## Calculated density, elastic constant C13, bulk modulus and Poisson's ratio of crystals that contain chromium

The density, elastic constant C13, bulk modulus and Poisson's ratio in this table belong to 13 crystals that contain chromium and result from calculations with SevenNet-l3i5 in SevenNet.

```
crystal    structure  density (g/cm³)  C13 (GPa)  bulk modulus (GPa)  Poisson's ratio
CrW3MoN5        P3m1           12.651     221.67                 352             0.40
TaCrN2         P-3m1           11.181     141.31                 247             0.27
CrMo3N4        P-3m1            8.278     243.72                 347             0.42
NbCrC           P3m1            7.070     180.67                 211             0.39
Cr4FeCoB4       P4/m            6.838     268.45                 306             0.31
MnCrAs2        P-3m1            6.528      58.52                 101             0.29
Cr3B2         P4/mbm            6.521     231.70                 300             0.29
CrFeB2        I4_1md            6.488     189.49                 256             0.30
ZrCrN2           P-6            6.486     126.09                 230             0.42
VCrN2         P4/mmm            6.173     187.95                 281             0.41
V4CrN5          I4/m            6.138     176.91                 281             0.40
CrW3O12       P4/mmm            5.857      24.41                 159             0.26
NbCrSi3C5       P3m1            4.243     117.05                 178             0.32
```

In general, a higher elastic constant C13 goes with a higher bulk modulus in this table. Compare NbCrC and TaCrN2: the elastic constant C13 is 180.67 GPa for NbCrC and 141.31 GPa for TaCrN2, while the bulk modulus is 211 GPa and 247 GPa. So NbCrC has the higher elastic constant C13 but a lower bulk modulus.

If you average the elastic constant C13 over the 3 crystals that contain boron, you get 229.88 GPa. For the remaining crystals you get 147.83 GPa. Of all entries, Cr4FeCoB4 shows the highest elastic constant C13 (268.45 GPa) and CrW3O12 the lowest (24.41 GPa).